The table below covers 13 crystals that contain niobium. The density, formation energy and mean nearest-neighbour distance in it were calculated with rev-vdW-DF2, using VASP. Unlike the other values, the mean atomic mass doesn't come from a calculation. The formula fixes it. Calculations of this kind do not show whether all of these crystals can be made, and some of them exist only on paper.

| crystal | density (g/cm³) | formation energy (eV/atom) | mean atomic mass (u) | mean nearest-neighbour distance (Å) |
|---|---|---|---|---|
| NbSnTe2Se2 (P2/m) | 6.263 | -0.395 | 104.13 | 2.7183 |
| TaNbPdS6 (Cm) | 5.499 | -0.985 | 63.63 | 2.4093 |
| Nb2W2Te7Se (Pm) | 8.314 | -0.310 | 127.14 | 2.7277 |
| ZrNbSn2Se4S4 (P3m1) | 5.050 | -0.824 | 72.14 | 2.6271 |
| NbPb2BiO6 (Pmm2) | 7.943 | -1.815 | 81.23 | 2.0909 |
| NbGaF8 (Cmmm) | 4.096 | -2.899 | 31.46 | 1.8627 |
| NbMoTe2Se2 (P3m1) | 7.085 | -0.538 | 100.33 | 2.6422 |
| NbVSe4 (R3m) | 6.196 | -0.780 | 76.62 | 2.5512 |
| TaNbS4 (C2/m) | 5.862 | -1.213 | 67.02 | 2.4698 |
| TaNbMo2Se8 (Pmm2) | 7.146 | -0.751 | 91.46 | 2.5696 |
| TiNb2MoSe8 (Pmm2) | 6.184 | -0.828 | 80.12 | 2.5738 |
| NbMoSe4 (P-3m1) | 6.581 | -0.765 | 84.12 | 2.5736 |
| ScNbTe2Se2 (P-6m2) | 5.933 | -0.777 | 91.83 | 2.7474 |

A crystal with a higher mean atomic mass here usually also has a higher formation energy, though it isn't a strict rule. If you compare NbPb2BiO6 with ZrNbSn2Se4S4, it goes against the trend. NbPb2BiO6 has the higher mean atomic mass (81.23 u against 72.14 u), and still its formation energy (-1.815 eV/atom) is lower than that of ZrNbSn2Se4S4 (-0.824 eV/atom). Among these crystals, Nb2W2Te7Se has the highest formation energy, -0.310 eV/atom, while NbGaF8 has the lowest, -2.899 eV/atom.